# Degree of spin polarisation near the Fermi level, density of states near the Fermi level and maximum atomic spin moment of crystals that contain manganese

For 13 crystals that contain manganese, the table gives the degree of spin polarisation near the Fermi level, density of states near the Fermi level and maximum atomic spin moment that vdW-DF2 calculations in SIESTA yield. PBEsol provides the relaxed crystal structures that these calculations start from. The formula alone fixes the mean atomic mass, so this column does not depend on the calculations.

| crystal | structure | degree of spin polarisation (%) | DOS within 0.2 eV of the Fermi level (states/eV per atom) | max. spin moment of an atom (μB) | mean atomic mass (u) |
|---|---|---|---|---|---|
| MnCo2Si | Heusler | 100 | 0.29 | 3.00 | 50 |
| Ti2MnCrO6 | R3 | 99 | 0.34 | 4.15 | 30 |
| Ti2MnFeO6 | R3 | 81 | 0.36 | 4.28 | 30 |
| Mn2CoPd | P4/mmm | 50 | 0.46 | 3.57 | 69 |
| MnSb | NiAs type | 27 | 0.73 | 3.19 | 88 |
| Mn3SnC | Pm-3m | 39 | 0.75 | 1.05 | 59 |
| MnFe2Pd5Pt2 | P4mm | 36 | 0.94 | 3.88 | 109 |
| MnFe3NiPt | Pm | 13 | 1.17 | 2.60 | 79 |
| MnFe2Ni5Pt2 | P4mm | 44 | 1.18 | 3.37 | 85 |
| MnPt7 | Cmmm | 19 | 1.18 | 3.81 | 178 |
| MnFeNiPt | Pmmm | 8 | 1.18 | 2.85 | 91 |
| MnCoNiPt | Pmmm | 18 | 1.23 | 2.92 | 92 |
| Mn3Ga | Pm-3n | 38 | 1.41 | 0.43 | 59 |

The degree of spin polarisation near the Fermi level and the density of states near the Fermi level tend to move in opposite directions: a higher degree of spin polarisation near the Fermi level usually comes with a lower density of states near the Fermi level. The tendency does not hold for Mn3Ga and MnFe3NiPt. Although Mn3Ga has a higher degree of spin polarisation near the Fermi level (38 % against 13 %), its density of states near the Fermi level is higher than that of MnFe3NiPt (1.41 states/eV per atom against 1.17 states/eV per atom). The comparison of MnFe2Ni5Pt2 with MnSb shows the same kind of departure. With 44 % against 27 %, MnFe2Ni5Pt2 has the higher degree of spin polarisation near the Fermi level, but its density of states near the Fermi level of 1.18 states/eV per atom is higher than that of MnSb, which is 0.73 states/eV per atom.